We look at 11 crystals of three elements in this table. The density of states near the Fermi level and Fermi velocity were calculated with rSCAN, using GPAW 26.7.0. Before these calculations, the structures had been relaxed with PBE. Mean atomic mass comes straight from the chemical formula, not from the calculations.

```
crystal               DOS within 0.2 eV of the Fermi level (states/eV per atom)  mean atomic mass (u)  mean Fermi velocity (×10⁵ m/s)
LiAg2Ge (Heusler)                                                         0.242                    74                          10.578
Sb2AsP (P-4m2)                                                            0.389                    87                           7.552
NiAuSn2 (P-3m1)                                                           0.445                   123                           7.513
NaInO (P4/mmm)                                                            0.203                    51                           5.807
AlCuTe2 (R-3m)                                                            0.403                    86                           5.362
TiBeB (P-6m2)                                                             0.367                    23                           5.113
TaNbC2 (P-6m2)                                                            0.807                    74                           3.547
La2AlCu (P4/mmm)                                                          0.789                    92                           3.533
MnCoB2 (Amm2)                                                             0.537                    34                           2.639
FeCoB2 (Amm2)                                                             0.554                    34                           2.166
AgAuO (half-Heusler)                                                      0.766                   107                           1.411
```

In most cases a higher Fermi velocity goes with a lower density of states near the Fermi level. Take NiAuSn2 and TiBeB. The Fermi velocity of NiAuSn2 is higher, 7.513 ×10⁵ m/s against 5.113 ×10⁵ m/s. But its density of states near the Fermi level is higher, 0.445 states/eV per atom against 0.367 states/eV per atom. Compare TaNbC2 with FeCoB2 as well. For TaNbC2, the Fermi velocity is higher: 3.547 ×10⁵ m/s against 2.166 ×10⁵ m/s. The density of states near the Fermi level of TaNbC2 is higher all the same, with 0.807 states/eV per atom against 0.554 states/eV per atom. The Fermi velocity spans a range from 1.411 ×10⁵ m/s for AgAuO to 10.578 ×10⁵ m/s for LiAg2Ge.